Surface energy and mean nearest-neighbour distance of films with (100) faces

Each row of the table is one of 9 films with (100) faces. The columns hold surface energy and mean nearest-neighbour distance. These were obtained from calculations with EAM in LAMMPS.

| crystal | crystal structure | film | surface energy (J/m²) | mean nearest-neighbour distance (Å) |
|---|---|---|---|---|
| FeNi6(100) | C2/m | 8.2 Å | 1.9 | 2.47 |
| Au(100) | I4/mmm | 15.2 Å | 1.5 | 2.75 |
| ZrAl3(100) | I4/mmm | 8.0 Å | 1.0 | 2.88 |
| FeCoPd(100) | I4mm | 4.2 Å | 1.9 | 2.47 |
| W3Mo2(100) | C2/m | 19.5 Å | 3.0 | 2.71 |
| TaWMo(100) | Fmm2 | 4.8 Å | 2.6 | 2.72 |
| Ni5Ag2(100) | C2/m | 15.3 Å | 1.5 | 2.51 |
| AuPd(100) | P4/nmm | 8.6 Å | 1.4 | 2.70 |
| Ta8Pd(100) | I4/mmm | 4.8 Å | 2.5 | 2.75 |

The surface energy is highest for W3Mo2(100) (3.0 J/m²) and lowest for ZrAl3(100) (1.0 J/m²). In this table, the surface energy and the mean nearest-neighbour distance show no clear relation.